### Computed values for point defects in crystals that contain indium: distance to the site's neighbours and change in volume per atom

Below are the distance to the site's neighbours and change in volume per atom of 8 point defects in crystals that contain indium. None of these numbers comes from experiment. They were all calculated in VASP at the PBEsol level.

| crystal | crystal structure | defect | mean distance to neighbours (Å) | change in volume (%) |
|---|---|---|---|---|
| GaInSbAs | R3m | Pb-doped, cell of 28 atoms | 2.8133 | 1.4 |
| AlIn2As3 | I-4m2 | 6.67% Te | 2.8073 | 2.5 |
| Ga4InCu3O8 | Pmm2 | Pb-doped, cell of 32 atoms | 2.2209 | 5.5 |
| InAs | zinc blende | Ge-doped, cell of 32 atoms | 2.5971 | 0.0 |
| AlInSbAs | R3m | P-doped, cell of 28 atoms | 2.5101 | −0.7 |
| In2SbAs | P-4m2 | 12.5% Zn | 2.5591 | −3.5 |
| InCuO2 | R-3m | Sn-doped, cell of 28 atoms | 2.1200 | 0.9 |
| InAgSe2 | I-42d | 25% Zn | 2.4821 | −0.1 |

Start with the extremes. Pb-doped Ga4InCu3O8 has the largest change in volume per atom in the table, at 5.5 %. In2SbAs with 12.5% Zn has the smallest, at −3.5 %. In this table, knowing the distance to the site's neighbours of a crystal tells you little about its change in volume per atom. The two are not clearly linked. Now group the crystals. Take the 3 that contain antimony. Their change in volume per atom averages −0.9 %. For the rest, the average is 1.8 %.